# Computed electron affinity, minimum direct gap and ionisation energy of selected films with (110) faces

We calculated the electron affinity, minimum direct gap and ionisation energy of 11 films with (110) faces with PW91, using Quantum ESPRESSO. The results are collected in the table. Structural relaxation was done beforehand, with PBEsol.

| crystal | crystal structure | film | electron affinity (eV) | minimum direct gap (eV) | ionisation energy (eV) |
|---|---|---|---|---|---|
| YScN2(110) | P4/mmm | 4.7 Å | 2.433 | 0.38 | 2.808 |
| GaSb(110) | zinc blende | 10.8 Å | 4.048 | 0.75 | 4.509 |
| SiGe(110) | zinc blende | 7.8 Å, H-capped | 3.392 | 1.25 | 4.646 |
| InAs(110) | zinc blende | 12.9 Å | 4.313 | 0.56 | 4.870 |
| HfNF(110) | half-Heusler | 16.3 Å | 1.802 | 3.42 | 4.966 |
| InP(110) | zinc blende | 10.4 Å | 4.134 | 1.14 | 5.198 |
| HgS(110) | zinc blende | 10.4 Å | 5.029 | 0.50 | 5.525 |
| TlBr(110) | rock salt | 4.6 Å | 2.306 | 3.46 | 5.731 |
| GaN(110) | zinc blende | 9.5 Å | 4.206 | 1.70 | 5.838 |
| LiAgCl2(110) | – | 7 Å, Ag at the surface | 4.037 | 2.39 | 6.070 |
| LiCl(110) | – | 7 Å, Li at the surface | 1.736 | 5.10 | 6.831 |

There is a tendency for the electron affinity to be smaller when the minimum direct gap is larger. The tendency does not hold for GaN(110) and YScN2(110). With 1.70 eV against 0.38 eV, GaN(110) has the larger minimum direct gap, but with 4.206 eV against 2.433 eV, its electron affinity is larger. No crystal in the table exceeds the electron affinity of HgS(110), which is 5.029 eV, and none falls below that of LiCl(110), which is 1.736 eV.